**Computed maximum atomic spin moment, degree of spin polarisation near the Fermi level and density for crystals of space group I4/mmm**

We calculated the maximum atomic spin moment, degree of spin polarisation near the Fermi level and density of 7 crystals of space group I4/mmm using PBEsol as implemented in Quantum ESPRESSO, and the results are collected in the following table.

| crystal | max. spin moment of an atom (μB) | degree of spin polarisation (%) | density (g/cm³) |
|---|---|---|---|
| Mn4Pt5 | 3.594 | 13.6 | 15.4 |
| Fe4CoO5 | 3.471 | 97.2 | 6.3 |
| Ba2FeF6 | 3.311 | 100.0 | 5.4 |
| Co | 1.773 | 78.3 | 9.3 |
| RbFe2As2 | 0.906 | 64.9 | 5.8 |
| Hf2Nb2VN5 | 0.514 | 10.1 | 10.5 |
| Sr2IrS2O2 | 0.405 | 33.0 | 6.4 |

A lower degree of spin polarisation near the Fermi level is mostly found in crystals whose density is higher. Not all pairs follow the trend. For Mn4Pt5, the density is higher than for Hf2Nb2VN5 (15.4 g/cm³ against 10.5 g/cm³), while the degree of spin polarisation near the Fermi level of Mn4Pt5 (13.6 %) is higher than that of Hf2Nb2VN5 (10.1 %). For the 3 crystals that contain iron, the mean density amounts to 5.8 g/cm³, whereas the other crystals have a mean of 10.4 g/cm³. With densities of 6.3 g/cm³ and 6.4 g/cm³, Fe4CoO5 and Sr2IrS2O2 are nearly alike in this respect, whereas their degrees of spin polarisation near the Fermi level, 97.2 % and 33.0 %, are clearly not.